# Computed bulk modulus and density for crystals that contain fluorine

The entries in the table are the bulk modulus and density of 6 crystals that contain fluorine, computed with r2SCAN in the unnamed plane-wave code. The mean atomic mass is simply obtained from the formula, whereas the other values come from the calculations.

```
crystal,structure,mean atomic mass (u),bulk modulus (GPa),density (g/cm³)
ZnF2,rutile,34,116,4.96
KMgF3,cubic perovskite,24,78,3.17
PbF2,fluorite,82,78,7.84
CsCaF3,cubic perovskite,46,55,4.13
CsSrF3,cubic perovskite,56,45,4.26
TlF,Pbcm,112,12,8.46
```

Crystals with a higher mean atomic mass tend to have a higher density as well, although the trend is not without exceptions. The trend does not hold for CsCaF3 and ZnF2. With 46 u, CsCaF3 has the higher mean atomic mass (against 34 u for ZnF2), but its density is lower: 4.13 g/cm³ against 4.96 g/cm³.

The volume per atom of CsCaF3 is 18.5 Å³, while that of ZnF2 is 11.5 Å³. This difference is why CsCaF3 ends up less dense than ZnF2, despite its heavier atoms, since density is the mean atomic mass divided by the volume per atom. The density ranges from 3.17 g/cm³ for KMgF3 to 8.46 g/cm³ for TlF.